# Table of band gaps for crystals that contain scandium

The table lists the calculated band gaps of 8 crystals that contain scandium, obtained with r2SCAN in the unnamed plane-wave code. Structural relaxation was carried out beforehand with PBEsol. The mean atomic mass is not computed but derived from the chemical formula.

```
crystal     structure  band gap (eV)  mean atomic mass (u)
Sc2Al3GaN6       C2/m          2.177                 27.05
YScSi2O7           C2          5.343                 27.46
Sc3RuC4          Immm          0.000                 35.50
ScGa2In3N6         Cm          1.205                 51.08
Ba2ScTaO6      P4/mmm          1.514                 59.66
ScZn2Ge        P4/mmm          0.000                 62.09
ScTaC2          Fd-3m          0.000                 62.48
LaScGe         I4/mmm          0.000                 85.50
```

Where the mean atomic mass is higher, the band gap is mostly smaller. Ba2ScTaO6 runs against this tendency: its mean atomic mass is higher than that of Sc3RuC4 (59.66 u vs. 35.50 u), but its band gap is larger (1.514 eV vs. 0.000 eV).